The density, formation energy and mean nearest-neighbour distance given here for 8 crystals of space group P4/mmm are results of PBEsol calculations run in VASP. Unlike the other columns, the mean atomic mass is not calculated but taken from the formula.

```
crystal,density (g/cm³),mean atomic mass (u),formation energy (eV/atom),mean nearest-neighbour distance (Å)
ZrHgSeO2,7.3,80.6,-1.684,2.3400
K2GeSnCl6,2.6,48.2,-1.331,2.8244
MgCdS2,4.4,50.2,-0.990,2.6556
HfTaRu4Si4,9.8,87.6,-0.564,2.4519
TiZn2Ge,7.2,62.8,-0.337,2.6821
Ge4Se3S,5.6,69.9,-0.239,2.7201
Ti2Al8NiCu,3.3,36.2,-0.045,2.5959
AlCo6Cu,8.5,55.5,-0.014,2.4614
```

The density and the mean atomic mass tend to rise together across the table. Compared with Ge4Se3S, AlCo6Cu goes against the tendency. Its density is higher (8.5 g/cm³ against 5.6 g/cm³), but its mean atomic mass is lower (55.5 u against 69.9 u). One might expect Ge4Se3S to be denser, because its atoms are heavier. They also take up more room, however. The volume per atom is 20.92 Å³ for Ge4Se3S and 10.83 Å³ for AlCo6Cu. With density given by mass over volume per atom, this makes Ge4Se3S the less dense of the two. The values of density span from 9.8 g/cm³ for HfTaRu4Si4 down to 2.6 g/cm³ for K2GeSnCl6.